# Crystals of space group Cmmm that contain silicon: lattice parameter b, band gap and mean nearest-neighbour distance

The table lists the lattice parameter b, band gap and mean nearest-neighbour distance of 9 crystals of space group Cmmm that contain silicon, calculated with PW91 in GPAW. Unlike the other columns, the mean atomic mass was not calculated but taken from the formula.

```
crystal	b (Å)	band gap (eV)	mean nearest-neighbour distance (Å)	mean atomic mass (u)
SiGeO4	6.1988	2.6	1.83	27
SnSiO4	6.4944	1.9	1.86	35
HfSiO4	6.5808	1.8	1.87	45
ZrSiO4	6.6027	1.5	1.87	31
TiSiO4	6.3608	1.1	1.84	23
TaSi	4.7180	0.0	2.60	105
TiSi	4.2174	0.0	2.64	38
ZrSi	4.8588	0.0	2.74	60
HfSi	4.8309	0.0	2.72	103
```

Of all crystals listed, ZrSiO4 has the largest lattice parameter b (6.6027 Å), while TiSi has the smallest lattice parameter b (4.2174 Å). Crystals with a larger lattice parameter b tend to have a larger band gap as well. A departure from this pattern appears for ZrSiO4 and SiGeO4. The lattice parameter b is larger for ZrSiO4 (6.6027 Å) than for SiGeO4 (6.1988 Å), yet the band gap is smaller for ZrSiO4 (1.5 eV) than for SiGeO4 (2.6 eV). The 5 crystals that contain oxygen have a mean lattice parameter b of 6.4475 Å, compared with 4.6563 Å for the others. Along TiSi 4.2174 Å, ZrSi 4.8588 Å, HfSi 4.8309 Å, where only one element changes down a group, the lattice parameter b goes up at some steps and down at others.